## Films with (111) faces: surface energy and mean nearest-neighbour distance

Each row of the table is one of 9 films with (111) faces, and the columns give the surface energy and mean nearest-neighbour distance. All values come from calculations with EAM, run in LAMMPS 22 Jul 2025.

| crystal | crystal structure | film | surface energy (J/m²) | mean nearest-neighbour distance (Å) |
|---|---|---|---|---|
| MgAg3(111) | Cu3Au type | 7.2 Å | 0.8 | 2.8764 |
| Al(111) | fcc | 9.2 Å | 0.9 | 2.8582 |
| Ag3Au(111) | Cu3Au type | 7.2 Å | 0.9 | 2.8266 |
| Au(111) | fcc | 7.0 Å | 1.2 | 2.7706 |
| Pd(111) | fcc | 11.4 Å | 1.2 | 2.7031 |
| Ru(111) | fcc | 6.6 Å | 2.7 | 2.7010 |
| NiAu3(111) | Cu3Au type | 4.6 Å | 1.0 | 2.6246 |
| Nb(111) | bcc | 4.7 Å | 2.3 | 2.5881 |
| Cu(111) | fcc | 12.6 Å | 1.5 | 2.5433 |

The surface energy ranges from 0.8 J/m² for MgAg3(111) to 2.7 J/m² for Ru(111). Crystals with a higher surface energy mostly have a smaller mean nearest-neighbour distance, though not in every case. Not every pair follows the trend. Ru(111), whose surface energy is higher than that of Cu(111) (2.7 J/m² versus 1.5 J/m²), has a mean nearest-neighbour distance of 2.7010 Å, which is larger than the 2.5433 Å found for Cu(111).